Crystals that contain phosphorus compared by mean nearest-neighbour distance and density

Here are 14 crystals that contain phosphorus with their mean nearest-neighbour distance and density. The values come from rev-vdW-DF2 calculations run in VASP 6.6.1.

| crystal | structure | mean nearest-neighbour distance (Å) | density (g/cm³) |
|---|---|---|---|
| WMoP2I2 | Pmc2_1 | 2.5393 | 7.442 |
| HgGePN | P-6m2 | 2.3320 | 6.874 |
| AgPNCl | R3m | 2.2921 | 5.125 |
| AlGa2Sb3As4P2 | Cm | 2.5029 | 5.082 |
| Ga2PN | Amm2 | 1.9640 | 4.498 |
| P2TeSeS | C2/m | 2.3223 | 4.275 |
| AlPSe4 | I222 | 2.2771 | 3.755 |
| AsPO4 | Pnma | 1.5954 | 3.754 |
| P4IN | P3m1 | 2.3042 | 3.659 |
| TiNiP2S6 | C2 | 2.1107 | 3.146 |
| GaB3P2N2 | P-6m2 | 1.7807 | 2.899 |
| Al3PSeS2 | Cm | 2.3179 | 2.640 |
| AlB4PN4 | Cm | 1.5066 | 2.319 |
| B3P2N | Cmcm | 1.5943 | 2.265 |

As a rule, a larger mean nearest-neighbour distance goes along with a higher density in this table, though it doesn't hold for every pair. Al3PSeS2 and Ga2PN go against it. The mean nearest-neighbour distance of Al3PSeS2 is larger than that of Ga2PN (2.3179 Å and 1.9640 Å), but the density of Al3PSeS2 is lower: 2.640 g/cm³ compared with 4.498 g/cm³. The same thing happens with P2TeSeS and AgPNCl. The mean nearest-neighbour distance of P2TeSeS is larger than that of AgPNCl (2.3223 Å vs. 2.2921 Å), yet its density is lower (4.275 g/cm³ vs. 5.125 g/cm³).